Crystals that contain silicon: net spin moment per atom and volume per atom

We calculated the net spin moment per atom and volume per atom of 11 crystals that contain silicon with PBE, using VASP, and collect the values below.

| crystal | structure | net moment per atom (μB) | volume per atom (Å³) |
|---|---|---|---|
| Zr6Co16Si7 | Fm-3m | 0.000 | 12.72 |
| Hf3Ni2Si3 | Cmcm | 0.000 | 15.31 |
| VFeCoSi | F-43m | 0.486 | 11.27 |
| TiNi6SiGe5 | P-6m2 | 0.056 | 13.16 |
| Sc5Ni4Si6 | Immm | 0.000 | 15.40 |
| CrCoSi6As6 | P2_1 | 0.214 | 18.43 |
| Mg3Al9CoSi5 | P-62m | 0.000 | 16.56 |
| Ca3Ni7Si4 | Pnnm | 0.000 | 14.96 |
| EuAl2Si2 | P-3m1 | 1.374 | 21.31 |
| TiNiSi | Pnma | 0.000 | 13.22 |
| NaMgCo6Si4 | Imm2 | 0.000 | 13.15 |

At the top of the volume per atom range stands EuAl2Si2 with 21.31 Å³. At the bottom stands VFeCoSi with 11.27 Å³. Sorting the crystals by volume per atom gives no recognizable pattern in the net spin moment per atom.